Density of states near the Fermi level and surface energy of films that contain niobium

In this exercise we look at 7 films that contain niobium. Their density of states near the Fermi level and surface energy were calculated with LDA, using SIESTA 5.4.2, and are listed in the table.

| crystal | crystal structure | film | DOS within 0.2 eV of the Fermi level (states/eV per atom) | surface energy (J/m²) |
|---|---|---|---|---|
| NbVC(11-20) | P3m1 | 6.1 Å | 0.97 | 3.72 |
| NbNi3(100) | Pmmn | 8.4 Å | 0.70 | 2.90 |
| TiNbO4(010) | Cmmm | 6.7 Å | 0.66 | 0.93 |
| NbWO4(100) | Cmmm | 13.9 Å | 0.51 | 1.83 |
| Nb2WMo2(100) | C2/m | 13.0 Å | 0.65 | 3.21 |
| TiNbMo2(010) | Imm2 | 8.8 Å | 1.08 | 2.88 |
| NbO(110) | Pm-3m | 9.9 Å | 0.60 | 3.08 |

Of all the crystals listed, NbVC(11-20) has the highest surface energy (3.72 J/m²) and TiNbO4(010) the lowest (0.93 J/m²). Sorting by surface energy does not bring the density of states near the Fermi level into any recognisable order for this set. With almost equal surface energy, 2.90 J/m² for NbNi3(100) and 2.88 J/m² for TiNbMo2(010), the two crystals still differ clearly in density of states near the Fermi level, 0.70 states/eV per atom against 1.08 states/eV per atom.